Results for crystals of space group Imm2: bulk modulus, formation energy, Young's modulus and mean nearest-neighbour distance

The table lists the bulk modulus, formation energy, Young's modulus and mean nearest-neighbour distance of 8 crystals of space group Imm2. All values were calculated with PET-OMat-S in UPET. Some of these crystals exist only on paper. Calculations like these do not show whether they can be made.

| crystal | bulk modulus (GPa) | formation energy (eV/atom) | Young's modulus (GPa) | mean nearest-neighbour distance (Å) |
|---|---|---|---|---|
| ZnCdHgTe3 | 36.1 | -0.353 | 41 | 2.78 |
| LaSmNi2Rh2 | 117.3 | -0.537 | 106 | 2.75 |
| BeHg2S3 | 59.4 | -0.385 | 63 | 2.28 |
| Al2NiCu | 119.2 | -0.322 | 185 | 2.50 |
| HfCrN2 | 232.6 | -1.004 | 328 | 2.13 |
| AlGaInSb3 | 42.2 | -0.121 | 59 | 2.73 |
| NbW3C4 | 350.2 | -0.195 | 574 | 2.20 |
| CuGe2Te2Se | 30.0 | -0.084 | 40 | 2.55 |

Crystals with a larger mean nearest-neighbour distance mostly have a lower bulk modulus. There are exceptions. LaSmNi2Rh2 does not fit the pattern when set beside CuGe2Te2Se. Its mean nearest-neighbour distance is larger (2.75 Å against 2.55 Å). Its bulk modulus is higher (117.3 GPa against 30.0 GPa). The mean nearest-neighbour distance ranges from 2.13 Å for HfCrN2 to 2.78 Å for ZnCdHgTe3.